# Calculated formation energy, maximum zone-centre phonon frequency without LO shift and minimum optical phonon frequency of crystals of space group P-3m1 that contain oxygen

The table below lists the formation energy, maximum zone-centre phonon frequency without LO shift and minimum optical phonon frequency of 6 crystals of space group P-3m1 that contain oxygen. I calculate all values with MACE-MPA-0+D3(BJ) in MACE 0.3.16.

\begin{tabular}{lrrr}
\hline
crystal & formation energy (eV/atom) & max. phonon at Γ, no LO shift (cm⁻¹) & min. optical phonon at Γ (cm⁻¹) \\
\hline
BaHfSb2O8 & -2.23 & 899.6 & -84 \\
AlInCu2O4 & -1.65 & 732.5 & 44 \\
BaHfAs2O8 & -2.39 & 943.3 & -69 \\
BaHfN2O8 & -1.51 & 947.5 & -110 \\
BaHfP2O8 & -3.09 & 1151.1 & -66 \\
GaInCu2O4 & -1.33 & 678.6 & 42 \\
\hline
\end{tabular}

I see a tendency for the maximum zone-centre phonon frequency without LO shift to be lower in crystals whose formation energy is higher. Compare BaHfN2O8 with BaHfSb2O8. The formation energy is −1.51 eV/atom for BaHfN2O8 and −2.23 eV/atom for BaHfSb2O8. The maximum zone-centre phonon frequency without LO shift is 947.5 cm⁻¹ and 899.6 cm⁻¹. So BaHfN2O8 has the higher formation energy and yet the higher maximum zone-centre phonon frequency without LO shift. With one element going down a group (BaHfN2O8 −1.51 eV/atom, BaHfP2O8 −3.09 eV/atom, BaHfAs2O8 −2.39 eV/atom, BaHfSb2O8 −2.23 eV/atom), the formation energy changes direction along the way. Some frequencies in the table carry a minus sign. These are imaginary frequencies, and they show that the structure is not stable in this form.